The table below lists the Poisson's ratio, density, Young's modulus and density of states near the Fermi level of 13 crystals of space group P4/mmm, as calculated with PBEsol in the unnamed plane-wave code.

```
crystal    Poisson's ratio  density (g/cm³)  Young's modulus (GPa)  DOS within 0.2 eV of the Fermi level (states/eV per atom)
Ta3Co2Cu            0.3706           14.369                 173.67                                                       0.97
Nb5Cr4W             0.3670            9.595                 179.94                                                       0.87
TiNbAl5W            0.3035            6.098                 163.26                                                       0.53
HfZn2Ge             0.2801           10.035                 153.32                                                       0.36
NbAl5Rh4            0.2774            7.708                 261.62                                                       0.31
MgNbPt2             0.2684           13.482                 245.34                                                       0.39
Al2GaCo3            0.2661            7.353                 276.19                                                       0.56
ZrHf2NbN4           0.2609           10.982                 413.23                                                       0.34
Ba2TiNbO6           0.2479            6.513                 272.47                                                       0.20
TaAl6W              0.2416            7.177                 225.81                                                       0.46
TaVC2               0.2185           10.624                 554.92                                                       0.49
HfTiCN              0.2042            9.730                 483.24                                                       0.28
K2TaBiO6            0.1966            6.890                 236.71                                                       0.25
```

A tendency can be seen in the table: a higher Young's modulus mostly comes with a lower Poisson's ratio. Not every pair follows this pattern. For ZrHf2NbN4 the Young's modulus is 413.23 GPa and for K2TaBiO6 it is 236.71 GPa, so ZrHf2NbN4 has the higher Young's modulus, yet the Poisson's ratio of ZrHf2NbN4, 0.2609, is higher than the 0.1966 of K2TaBiO6. TaVC2 shows the highest Young's modulus in the table (554.92 GPa), while the lowest belongs to HfZn2Ge (153.32 GPa). Of the crystals in the table, 3 contain tungsten. Their mean Young's modulus is 189.67 GPa, and that of the others 307.07 GPa.